Crystals that contain phosphorus: mean nearest-neighbour distance and formation energy

Below are mean nearest-neighbour distance and formation energy of 17 crystals that contain phosphorus. We calculated them with UPET 0.3.1 at the PET-MAD-S 1.6 level. The column for mean atomic mass comes from the formula alone.

```
crystal        structure  mean atomic mass (u)  mean nearest-neighbour distance (Å)  formation energy (eV/atom)
ZnCdPF             P-6m2                  56.9                                 2.36                       -1.06
Ta3NbP4               C2                  95.0                                 2.53                       -1.04
ScVSbP            P6_3mc                  62.2                                 2.52                       -0.87
Al12SbAs8P3           Cm                  47.4                                 2.43                       -0.60
Al2GaInAsP3         Amm2                  50.8                                 2.40                       -0.56
AlGa4P4N              Cm                  44.4                                 2.19                       -0.52
Al2In2SbAsP2          Pm                  67.8                                 2.46                       -0.39
Al3SbPN             P3m1                  41.3                                 2.18                       -0.38
Al3InSb2P2            Cm                  62.7                                 2.48                       -0.38
SrAg4SbP             R3m                  96.0                                 2.78                       -0.33
GaBP2              P-4m2                  35.6                                 2.11                       -0.29
MgPbAsP              R3m                  84.4                                 2.59                       -0.17
Al4Tl4SbAs3P4       P3m1                  87.2                                 2.52                       -0.17
In2BiP               R3m                 117.4                                 2.65                       -0.14
Zn6AsP3             R-3m                  56.0                                 2.45                       -0.09
In2SbP            P4/mmm                  95.6                                 2.91                        0.02
TlAuP2               R3m                 115.8                                 2.44                        0.27
```

On the whole, the mean nearest-neighbour distance is larger in crystals whose mean atomic mass is higher. TlAuP2 breaks the pattern when set beside MgPbAsP. Its mean atomic mass is higher (115.8 u against 84.4 u). Its mean nearest-neighbour distance, however, is smaller (2.44 Å against 2.59 Å). The mean nearest-neighbour distance ranges from 2.11 Å for GaBP2 to 2.91 Å for In2SbP.